Below are volume per atom, minimum direct gap and formation energy of 9 crystals that contain oxygen. They come from LDA calculations run in VASP 6.6.1. The formula of each crystal fixes its mean atomic mass. The calculations play no part in it.

| crystal | structure | volume per atom (Å³) | mean atomic mass (u) | minimum direct gap (eV) | formation energy (eV/atom) |
|---|---|---|---|---|---|
| Sr2TaBiO6 | I4/m | 14.290 | 66.1 | 2.5 | -2.891 |
| Sr2ZrHfO6 | Amm2 | 13.656 | 54.1 | 3.8 | -3.717 |
| Ta2O5 | Cmmm | 13.602 | 63.1 | 2.7 | -3.186 |
| BaSrHf2O6 | Imm2 | 13.534 | 67.8 | 3.9 | -3.813 |
| BaSn3Pb2O9 | P4/mmm | 13.412 | 70.1 | 1.8 | -2.046 |
| ScInCu2O4 | P2/m | 12.798 | 43.9 | 1.6 | -2.013 |
| LuTaSi2O8 | I-4m2 | 10.609 | 45.0 | 3.7 | -3.380 |
| ZrGe3O8 | P2/m | 10.024 | 36.4 | 1.5 | -2.464 |
| SiGeO4 | Pmn2_1 | 8.447 | 27.5 | 3.2 | -2.605 |

The formation energy and the minimum direct gap tend to move in opposite directions. The tendency does not hold for BaSn3Pb2O9 and ZrGe3O8. BaSn3Pb2O9 has a higher formation energy (-2.046 eV/atom vs. -2.464 eV/atom). Its minimum direct gap is nonetheless larger (1.8 eV vs. 1.5 eV). The largest minimum direct gap belongs to BaSrHf2O6. The smallest belongs to ZrGe3O8.